## The density and mean nearest-neighbour distance of crystals that contain iron

For 10 crystals that contain iron, the density and mean nearest-neighbour distance were calculated with MEAM, using LAMMPS 22 Jul 2025. The results are collected in the table that follows. The mean atomic mass in the table is not a result of the calculations. It follows directly from the chemical formula.

| crystal | density (g/cm³) | mean nearest-neighbour distance (Å) | mean atomic mass (u) |
|---|---|---|---|
| AlFe3 (Cu3Au type) | 6.573 | 2.590 | 49 |
| MnFe2Ni (P4mm) | 7.947 | 2.469 | 56 |
| Fe6Co5Ni (Pmmm) | 8.191 | 2.467 | 57 |
| FeCo (C2/m) | 8.358 | 2.441 | 57 |
| Fe3Co4Ni (Amm2) | 8.438 | 2.495 | 58 |
| MnFeCo2Ni4 (C2/m) | 8.542 | 2.512 | 58 |
| MnFe2CoNi8 (Pmm2) | 8.548 | 2.504 | 58 |
| FeCo3 (Fm-3m) | 8.556 | 2.448 | 58 |
| FeCo4 (Immm) | 8.610 | 2.468 | 58 |
| FeCoNi6 (Fm-3m) | 8.716 | 2.505 | 58 |

The largest mean nearest-neighbour distance in the table belongs to AlFe3 (2.590 Å), the smallest to FeCo (2.441 Å). The density does not appear to follow the mean nearest-neighbour distance in any recognisable way here.